Values of band gaps are given for 13 crystals that contain fluorine. They were obtained from r2SCAN+rVV10 calculations run in VASP 6.6.1. All calculations use structures previously relaxed with r2SCAN. Mean atomic mass: computed from the formula, independent of the calculations.

```
crystal     structure  mean atomic mass (u)  band gap (eV)
KAsF6             R-3                 28.50            6.4
CsF         rock salt                 75.95            6.0
CsKF2          P4/mmm                 52.50            5.6
TlAsF6            R-3                 49.16            5.3
PbF2             Pnma                 81.73            4.7
Tl6SiGeF14       Cmmm                 72.41            3.9
Ca2NF           P-3m1                 28.29            1.8
Ba2NF           P-3m1                 76.92            1.8
BaCdAsF        P4/nmm                 85.92            1.3
KHgCO3F         P-6m2                 45.53            0.6
BaCdSbF        P4/nmm                 97.62            0.5
ZrPdF6            R-3                 38.95            0.0
Ag3SF2           Immm                 65.61            0.0
```

Averaged over the 3 crystals that contain barium, the band gap is 1.2 eV. The average over the others is 3.4 eV. Sorting by band gap does not bring the values of mean atomic mass into any recognizable order.

Such calculations leave open whether all of these crystals can be made. A part of them exists only on paper.